We report the band gap and lattice parameter c of 6 crystals of space group R-3 that contain selenium. Each value was calculated with PBE+D3(BJ), as implemented in GPAW.

| crystal | band gap (eV) | c (Å) |
|---|---|---|
| Hf2TiSe6 | 0.00 | 18.005 |
| AsHSe3 | 0.00 | 15.058 |
| GeSn2Se6 | 0.15 | 17.854 |
| MgSbSe3 | 0.87 | 20.185 |
| SrSbSe3 | 1.25 | 21.134 |
| TiSn2Se6 | 0.00 | 17.218 |

Crystals with a larger band gap tend to have a larger lattice parameter c as well. Compared with Hf2TiSe6, GeSn2Se6 has a larger band gap (0.15 eV against 0.00 eV) but a smaller lattice parameter c (17.854 Å against 18.005 Å), contrary to the trend.